Below are the formation energy, minimum direct gap, effective electron mass and effective hole mass for 8 crystals of space group P-3m1. All values were calculated with PBE+D3(BJ) using VASP.

| crystal | formation energy (eV/atom) | minimum direct gap (eV) | electron mass (mₑ) | hole mass (mₑ) |
|---|---|---|---|---|
| ZrSb2H2O6 | -1.38 | 3.08 | 0.64 | 2.4 |
| Hf5Se2S8 | -1.62 | 1.30 | 0.54 | 0.3 |
| Hf2SeS3 | -1.61 | 1.35 | 0.54 | 0.3 |
| WMoSe4 | -0.62 | 1.32 | 0.53 | 0.9 |
| Hf3Se2S4 | -1.57 | 1.33 | 0.53 | 0.3 |
| W2TeSe3 | -0.41 | 0.95 | 0.49 | 1.4 |
| Al2SeS2 | -0.83 | 0.47 | 0.25 | 0.6 |
| PbBi4Te7 | -0.26 | 0.34 | 0.11 | 0.1 |

PbBi4Te7 has the highest formation energy in the table, -0.26 eV/atom, and Hf5Se2S8 the lowest, -1.62 eV/atom. A higher formation energy mostly goes with a smaller effective electron mass in this table. Against this tendency, ZrSb2H2O6 has a higher formation energy than Hf5Se2S8 (-1.38 eV/atom against -1.62 eV/atom) and still a larger effective electron mass (0.64 mₑ against 0.54 mₑ). For the 3 crystals that contain hafnium, the formation energy averages -1.60 eV/atom. The other crystals average -0.70 eV/atom.